Table lists 12 films with (001) faces with ionisation energy, minimum direct gap and electron affinity, calculated with PBE in VASP.

| crystal | crystal structure | film | ionisation energy (eV) | minimum direct gap (eV) | electron affinity (eV) |
|---|---|---|---|---|---|
| RbBH4(001) | – | 10 Å, H at the surface | 6.5 | 5.596 | 0.946 |
| SrO(001) | rock salt | 15.6 Å | 3.6 | 2.433 | 1.144 |
| CaMgS2(001) | – | 10 Å, Ca at the surface | 4.6 | 2.595 | 1.960 |
| NaBr(001) | rock salt | 15.1 Å | 6.4 | 4.162 | 2.243 |
| SnF2(001) | P4_12_12 | 6.4 Å | 5.6 | 3.142 | 2.755 |
| PbS(001) | rock salt | 5.9 Å | 4.5 | 1.648 | 2.821 |
| Si3Ge(001) | P2/m | 20.3 Å, H-capped | 4.4 | 0.584 | 3.791 |
| Ge(001) | P4_32_12 | 8.9 Å, H-capped | 5.1 | 1.335 | 3.831 |
| CdAs(001) | Pbca | 8.2 Å | 4.5 | 0.744 | 3.867 |
| Si(001) | Cmcm | 12.8 Å, H-capped | 4.4 | 0.627 | 3.868 |
| Ag2Te(001) | P2_1/c | 7.7 Å | 4.4 | 0.626 | 3.887 |
| Ge3SO5(001) | – | 11 Å, S at the surface | 6.9 | 1.561 | 5.398 |

Crystals with a larger minimum direct gap mostly have a smaller electron affinity. Exception: Ge3SO5(001) has the larger minimum direct gap (1.561 eV vs 0.584 eV for Si3Ge(001)), but its electron affinity is larger (5.398 eV vs 3.791 eV). Of all entries, RbBH4(001) has the largest minimum direct gap and Si3Ge(001) the smallest (5.596 eV and 0.584 eV).